# Substitution energy and distance to the site's neighbours of point defects in crystals that contain aluminium

The following 13 point defects in crystals that contain aluminium are listed with their substitution energy and distance to the site's neighbours, as calculated in VASP with PBEsol.

```
crystal      crystal structure                                                             defect  substitution energy (eV)  mean distance to neighbours (Å)
AlCu                      R-3m                                         Pd-doped, cell of 32 atoms                     -1.28                           2.6934
TiTaAl2                 P4/mmm                                         Ga-doped, cell of 32 atoms                     -0.07                           2.8231
GaAlP2                    P3m1                                         Se-doped, cell of 36 atoms                      0.53                           2.5201
Al2CuRh                 P4/mmm                                         Zn-doped, cell of 32 atoms                      0.63                           2.5922
AlIn3PN3                  P3m1                                         Sn-doped, cell of 32 atoms                      0.71                           2.1074
Al2In4SbAs5                 Cm                                         Ge-doped, cell of 24 atoms                      1.25                           2.5794
ScAlN2                    C2/m  Si-doped, +1% biaxial strain in the (001) plane, cell of 32 atoms                      1.78                           2.0258
Al4Ga2As5P                  Cm                                         Si-doped, cell of 36 atoms                      1.84                           2.4012
Al2CdS4                 spinel                                         Si-doped, cell of 28 atoms                      2.40                           2.4315
YScAl2N4                  P2/m                                         Mg-doped, cell of 32 atoms                      2.94                           2.2730
AlGaO3                      R3                                         Si-doped, cell of 40 atoms                      3.07                           1.8274
AlBN2                       Pm                                          C-doped, cell of 32 atoms                      3.71                           1.6502
ScZnAlO4                   R3m                                         Hg-doped, cell of 28 atoms                      8.62                           2.1461
```

Of the crystals listed, Ga-doped TiTaAl2 has the largest distance to the site's neighbours and C-doped AlBN2 the smallest. As a tendency, substitution energy is lower in crystals whose distance to the site's neighbours is larger. Against the tendency: distance to the site's neighbours 2.4315 Å for Si-doped Al2CdS4 and 2.1074 Å for Sn-doped AlIn3PN3, substitution energy 2.40 eV and 0.71 eV. The substitution energy of Si-doped Al2CdS4 is thus higher despite its larger distance to the site's neighbours. Compared with Si-doped ScAlN2, Mg-doped YScAl2N4 too has the larger distance to the site's neighbours (2.2730 Å against 2.0258 Å) but a substitution energy that is higher (2.94 eV against 1.78 eV). Mean distance to the site's neighbours: 2.0141 Å for the 4 crystals that contain nitrogen, 2.4460 Å for the rest. All defects are neutral, and their energies are for atom exchange with the pure elements.